The following data cover 9 crystals of space group Amm2. Their density of states near the Fermi level, band gap, volume per atom and density were calculated with LAK, using VASP.

| crystal | DOS within 0.2 eV of the Fermi level (states/eV per atom) | band gap (eV) | volume per atom (Å³) | density (g/cm³) |
|---|---|---|---|---|
| Ti2TaPd3Ge3 | 0.449 | 0.00 | 16.3 | 9.238 |
| Ta2Nb3C2N3 | 0.513 | 0.00 | 11.5 | 10.178 |
| CoRu5Mo2 | 0.777 | 0.00 | 14.1 | 11.112 |
| Ta2Si3Ge | 0.255 | 0.00 | 15.2 | 9.460 |
| YNiC2 | 0.277 | 0.00 | 12.5 | 5.703 |
| Ni3Cu3Sn2 | 0.537 | 0.00 | 14.0 | 8.980 |
| ZrTiSi4 | 0.212 | 0.00 | 15.7 | 4.426 |
| TiTaSi4 | 0.412 | 0.00 | 14.7 | 6.437 |
| TiNbSi4 | 0.394 | 0.00 | 14.7 | 4.758 |

The values of density span the interval between ZrTiSi4, with 4.426 g/cm³, and CoRu5Mo2, with 11.112 g/cm³. Where the density is higher, the density of states near the Fermi level is generally higher too. The tendency does not hold for Ta2Si3Ge and TiTaSi4. Here the crystal with the higher density, Ta2Si3Ge (9.460 g/cm³ against 6.437 g/cm³), has the lower density of states near the Fermi level (0.255 states/eV per atom against 0.412 states/eV per atom). Averaged over the 4 crystals that contain titanium, the density is 6.215 g/cm³. For the others the mean is 9.087 g/cm³.